The table collects PBEsol results from Quantum ESPRESSO for the mean nearest-neighbour distance and density of states near the Fermi level of 11 crystals that contain gold.

```
crystal        structure  mean nearest-neighbour distance (Å)  DOS within 0.2 eV of the Fermi level (states/eV per atom)
Li4Au2SnPb           R3m                               2.7755                                                       0.25
CuAu2           P6_3/mmc                               2.6041                                                       0.29
Zn3Ni3Au2          P-4m2                               2.6077                                                       0.39
Cd2Au       antifluorite                               2.7843                                                       0.39
LiMgAuSn           F-43m                               2.8575                                                       0.17
In2Ni3Au            I4mm                               2.5190                                                       0.66
Al2Au2C3             R3m                               2.0073                                                       0.42
BaAuAs             P-6m2                               2.8868                                                       0.23
AuO2            fluorite                               2.2165                                                       0.79
CuAu2Pt3            C2/m                               2.6920                                                       0.53
HfGaAu2          Heusler                               2.8324                                                       0.35
```

The density of states near the Fermi level mostly decreases as the mean nearest-neighbour distance increases: a larger mean nearest-neighbour distance usually comes with a lower density of states near the Fermi level. Cd2Au departs from this trend: its mean nearest-neighbour distance is larger than that of CuAu2 (2.7843 Å against 2.6041 Å), yet its density of states near the Fermi level is higher (0.39 states/eV per atom against 0.29 states/eV per atom). In2Ni3Au and Al2Au2C3 form a further counterexample. Although In2Ni3Au has the larger mean nearest-neighbour distance (2.5190 Å versus 2.0073 Å), it has a higher density of states near the Fermi level, with 0.66 states/eV per atom against 0.42 states/eV per atom for Al2Au2C3.